The table below lists the formation energy and band gap of 8 crystals of space group I4/mcm, as calculated with PBEsol in Quantum ESPRESSO. It should be kept in mind that the mean atomic mass depends only on the formula and is not a computed result.

```
crystal   formation energy (eV/atom)  band gap (eV)  mean atomic mass (u)
Cs3ZnCl5                      -1.823          4.380                    71
Rb3ZnCl5                      -1.775          4.247                    55
K3ZnCl5                       -1.751          4.189                    40
Na3ZnCl5                      -1.551          3.579                    35
Ta2B                          -0.562          0.000                   124
Fe2B                          -0.376          0.000                    41
W5SiB2                        -0.317          0.000                   121
RhPb2                         -0.095          0.000                   172
```

If the crystals are compared pairwise, the one with the higher formation energy mostly has the smaller band gap. For the 4 crystals that contain chlorine, the band gap averages 4.099 eV. The remaining crystals average 0.000 eV.